Volume per atom, minimum direct gap and density of crystals that contain boron from calculation

We calculated the volume per atom, minimum direct gap and density of 10 crystals that contain boron with revTPSS in VASP. The results are collected in the table. Unlike the other columns, the mean atomic mass requires no calculation beyond the formula.

```json
[
  {"crystal": "LiAgB2Te4", "structure": "I-4", "mean atomic mass (u)": 80.85, "volume per atom (Å³)": 23.4, "minimum direct gap (eV)": 1.3, "density (g/cm³)": 5.73},
  {"crystal": "Al3GaB2As6", "structure": "P31m", "mean atomic mass (u)": 51.82, "volume per atom (Å³)": 19.6, "minimum direct gap (eV)": 0.7, "density (g/cm³)": 4.40},
  {"crystal": "ScInB2S6", "structure": "R-3", "mean atomic mass (u)": 37.38, "volume per atom (Å³)": 19.4, "minimum direct gap (eV)": 1.8, "density (g/cm³)": 3.19},
  {"crystal": "LiAgB2Se4", "structure": "I-4", "mean atomic mass (u)": 56.54, "volume per atom (Å³)": 18.3, "minimum direct gap (eV)": 2.1, "density (g/cm³)": 5.14},
  {"crystal": "AlBP2", "structure": "R3m", "mean atomic mass (u)": 24.93, "volume per atom (Å³)": 16.0, "minimum direct gap (eV)": 1.6, "density (g/cm³)": 2.59},
  {"crystal": "GaB3As4", "structure": "Pmm2", "mean atomic mass (u)": 50.23, "volume per atom (Å³)": 15.7, "minimum direct gap (eV)": 0.4, "density (g/cm³)": 5.32},
  {"crystal": "GaB3P4", "structure": "P-43m", "mean atomic mass (u)": 28.26, "volume per atom (Å³)": 13.6, "minimum direct gap (eV)": 0.3, "density (g/cm³)": 3.44},
  {"crystal": "Al2In3BN6", "structure": "Cm", "mean atomic mass (u)": 41.11, "volume per atom (Å³)": 12.2, "minimum direct gap (eV)": 0.8, "density (g/cm³)": 5.59},
  {"crystal": "InBO3", "structure": "R-3c", "mean atomic mass (u)": 34.73, "volume per atom (Å³)": 10.7, "minimum direct gap (eV)": 3.2, "density (g/cm³)": 5.38},
  {"crystal": "ScBN2", "structure": "P3m1", "mean atomic mass (u)": 20.95, "volume per atom (Å³)": 10.3, "minimum direct gap (eV)": 2.1, "density (g/cm³)": 3.37}
]
```

As a tendency, the volume per atom is larger for the crystals with a higher mean atomic mass. Al2In3BN6 does not follow this tendency: its mean atomic mass is higher than that of AlBP2 (41.11 u compared with 24.93 u), yet its volume per atom is smaller (12.2 Å³ compared with 16.0 Å³). The comparison of GaB3As4 with ScInB2S6 likewise departs from the trend: with a higher mean atomic mass of 50.23 u against 37.38 u, GaB3As4 still has a smaller volume per atom, 15.7 Å³ compared with 19.4 Å³. The volume per atom ranges from 10.3 Å³ for ScBN2 to 23.4 Å³ for LiAgB2Te4.